Formation energy, effective hole mass and effective electron mass for a set of crystals of four elements

Quantum ESPRESSO calculations at the rev-vdW-DF2 level gave the formation energy, effective hole mass and effective electron mass of 12 crystals of four elements shown in the table.

```
crystal             formation energy (eV/atom)  hole mass (mₑ)  electron mass (mₑ)
SiPbS2F2 (Pmn2_1)                        -1.53           1.387                 1.8
WMo3Te5Se3 (P3m1)                        -0.33           1.037                 0.7
CaSnI2F2 (P4mm)                          -2.29           0.993                 0.4
VReW2S8 (Imm2)                           -0.96           0.816                 0.7
W4Te2Se3S3 (P3m1)                        -0.52           0.779                 0.4
Ge4TeSe2S (Cm)                           -0.22           0.418                 0.2
GeSnTeSe (P2_1/m)                        -0.22           0.341                 0.2
GaBAsN (Amm2)                            -0.24           0.289                 0.3
ScGeBiTe4 (R3m)                          -0.54           0.232                 0.5
GeSnTeS (R3m)                            -0.32           0.144                 0.3
In6TeSe2S3 (Cm)                          -0.52           0.128                 0.1
GeBiSbTe4 (P2_1/m)                       -0.15           0.068                 0.1
```

Crystals with a larger effective electron mass mostly also have a larger effective hole mass. ScGeBiTe4 has a larger effective electron mass than Ge4TeSe2S (0.5 mₑ against 0.2 mₑ), but its effective hole mass is smaller (0.232 mₑ against 0.418 mₑ).

With 1.387 mₑ, SiPbS2F2 has the largest effective hole mass in the table, while GeBiSbTe4 has the smallest, 0.068 mₑ. The 5 crystals that contain germanium have a mean effective hole mass of 0.241 mₑ. For the others, the mean is 0.776 mₑ.